Table 1 lists the work function and density of states near the Fermi level of 15 films with (10-10) faces. I calculated all values with r2SCAN+SOC in the unnamed plane-wave code. The crystal structures were relaxed beforehand with r2SCAN.

| crystal | crystal structure | film | work function (eV) | DOS within 0.2 eV of the Fermi level (states/eV per atom) |
|---|---|---|---|---|
| ThAlRh(10-10) | P-62m | 6.1 Å | 2.8 | 0.6 |
| YMgAg(10-10) | P-62m | 19.6 Å | 3.2 | 0.9 |
| Zr3Ti3SiGe2(10-10) | P-62m | 6.1 Å | 3.6 | 1.2 |
| ZrS(10-10) | NiAs type | 11.6 Å | 3.6 | 0.5 |
| Zr6GeBi2(10-10) | P-62m | 19.8 Å | 3.7 | 0.6 |
| Zn5Au(10-10) | P-62m | 16.5 Å | 3.8 | 0.2 |
| Hf2AlN(10-10) | P6_3/mmc | 13.7 Å | 3.9 | 0.5 |
| ZrHfSn(10-10) | P-62m | 6.7 Å | 3.9 | 1.3 |
| HfGaNi(10-10) | P-62m | 5.9 Å | 4.1 | 0.9 |
| Mo2C(10-10) | P-31m | 4.5 Å | 4.2 | 0.9 |
| Ta2AlC(10-10) | P6_3/mmc | 8.0 Å | 4.3 | 0.5 |
| Ti3In3Ir2(10-10) | P-62m | 6.3 Å | 4.3 | 0.8 |
| Ti3Sn(10-10) | P6_3/mmc | 10.1 Å | 4.3 | 1.4 |
| Ta6Nb(10-10) | R-3 | 10.6 Å | 4.4 | 1.2 |
| ZrTa2C3(10-10) | P-3m1 | 11.0 Å | 4.5 | 0.3 |

In this table I find no clear relation between the work function and the density of states near the Fermi level. Of the crystals in the table, Ti3Sn(10-10) has the highest density of states near the Fermi level, 1.4 states/eV per atom, and Zn5Au(10-10) has the lowest, 0.2 states/eV per atom. Splitting the table, the 3 crystals that contain titanium average 1.1 states/eV per atom in density of states near the Fermi level, while the others average 0.7 states/eV per atom.